Results: band gaps of crystals that contain indium

For 7 crystals that contain indium, the band gaps were computed with B3LYP using the unnamed code, and the results are collected in the following table. These calculations start from structures relaxed with a different method, PBEsol. The mean atomic mass listed for each crystal is fixed by its formula rather than computed. It cannot be concluded from these calculations that all of the crystals can be prepared, and some of them exist only on paper.

\begin{tabular}{lrrr}
\hline
crystal & structure & band gap (eV) & mean atomic mass (u) \\
\hline
In4As3P & Amm2 & 0.9 & 89.38 \\
GaInSbP & R3m & 0.0 & 84.32 \\
YScInN3 & P3m1 & 2.7 & 48.45 \\
InGaZnO4 & R3m & 3.3 & 44.85 \\
Sc3In2N5 & C2/m & 3.0 & 43.45 \\
Sc2AlInN4 & Cm & 2.9 & 35.97 \\
ScAl2InN4 & P3m1 & 3.2 & 33.72 \\
\hline
\end{tabular}

The band gaps range from 0.0 eV for GaInSbP to 3.3 eV for InGaZnO4. In general, the mean atomic mass is lower where the band gap is larger. This does not hold for InGaZnO4 compared with Sc2AlInN4. With a larger band gap, 3.3 eV versus 2.9 eV, InGaZnO4 nonetheless has a higher mean atomic mass, 44.85 u versus 35.97 u. Averaged over the 4 crystals that contain scandium, the band gap is 3.0 eV. For the remaining crystals the mean is 1.4 eV.